The entries in the table are the band gap, effective electron mass and formation energy of 8 crystals of space group Im-3m that contain oxygen, computed with PBE in VASP 6.6.1. Unlike the other columns, the mean atomic mass needs no calculation. It is fixed by the formula alone. We should keep in mind that PBE usually gives band gaps smaller than the measured values. A calculation of this kind does not establish that a crystal can be made, and some of the crystals considered here exist only on paper.

| crystal | band gap (eV) | electron mass (mₑ) | mean atomic mass (u) | formation energy (eV/atom) |
|---|---|---|---|---|
| Ba3CaTi4O12 | 1.74 | 0.59 | 41.78 | -3.080 |
| BaCa3Ti4O12 | 1.81 | 0.57 | 32.05 | -3.090 |
| Ba4TiSn3O12 | 1.92 | 0.30 | 57.27 | -2.401 |
| Sr4ZrTi3O12 | 2.05 | 0.61 | 38.86 | -3.179 |
| LaY3Al4O12 | 2.99 | 0.50 | 35.28 | -3.228 |
| Ba3SrZr4O12 | 3.17 | 0.50 | 52.82 | -3.288 |
| BaSr3Zr4O12 | 3.26 | 0.50 | 47.85 | -3.278 |
| La3YAl4O12 | 3.31 | 0.55 | 40.28 | -3.281 |

The band gap ranges from 1.74 eV for Ba3CaTi4O12 to 3.31 eV for La3YAl4O12. On the whole, the band gap is smaller where the formation energy is higher. The trend does not hold for Ba4TiSn3O12 and Ba3CaTi4O12. With -2.401 eV/atom, Ba4TiSn3O12 has the higher formation energy (against -3.080 eV/atom for Ba3CaTi4O12), but its band gap is larger: 1.92 eV against 1.74 eV. Among the entries, 4 crystals contain titanium. Their band gap averages 1.88 eV, while the others average 3.18 eV.